Mean nearest-neighbour distance and density of crystals of four elements

The rows hold 16 crystals of four elements. Their mean nearest-neighbour distance and density are calculated values, obtained with PET-MAD-S 1.6+D3(BJ) in UPET. The mean atomic masses need no calculation. The formulas fix them.

```
crystal     structure  mean nearest-neighbour distance (Å)  density (g/cm³)  mean atomic mass (u)
Al2In2SbP3       Cmm2                                2.463             4.19                  62.3
Cs2TaNbS6       Fm-3m                                2.642             5.19                  73.2
GaInAsP            Pm                                2.422             5.07                  72.6
Li3LaCS          P3m1                                2.349             3.90                  34.0
AlIn7As2P6         C2                                2.500             4.79                  72.9
SbAsTeSe2        P2/m                                2.757             6.02                  96.4
AlIn2As2P          Cm                                2.452             4.81                  72.9
Cs2SnPbCl6     P4/mmm                                3.012             3.82                  80.4
WMoSe2S2           Cm                                2.445             7.19                  83.6
HfSi2SnO8        Pmmm                                1.834             6.71                  40.1
ScAl2InN4         R3m                                2.126             5.61                  33.7
Hf2TiSi3C6         Cm                                1.940             6.23                  46.8
MgCdSeS          P3m1                                2.519             4.07                  61.9
Sr2TaAlO6       Fm-3m                                2.081             6.80                  47.9
GaCuW2O8           P2                                1.875             8.21                  52.4
ZrSn3Se3S5         P1                                2.595             4.83                  70.4
```

No crystal in the table exceeds Cs2SnPbCl6 in mean nearest-neighbour distance, at 3.012 Å. None falls below HfSi2SnO8, at 1.834 Å. Sort the rows by mean atomic mass, and the mean nearest-neighbour distance mostly rises along with it.

Compare WMoSe2S2 with ZrSn3Se3S5. The mean atomic mass is 83.6 u for WMoSe2S2 and 70.4 u for ZrSn3Se3S5. The mean nearest-neighbour distance is 2.445 Å and 2.595 Å. So WMoSe2S2 has the higher mean atomic mass and yet the smaller mean nearest-neighbour distance. GaCuW2O8 and Li3LaCS likewise go against the tendency. With 52.4 u, GaCuW2O8 has the higher mean atomic mass of the two. Li3LaCS has 34.0 u. Yet the mean nearest-neighbour distance of GaCuW2O8, 1.875 Å, is smaller than that of Li3LaCS, 2.349 Å.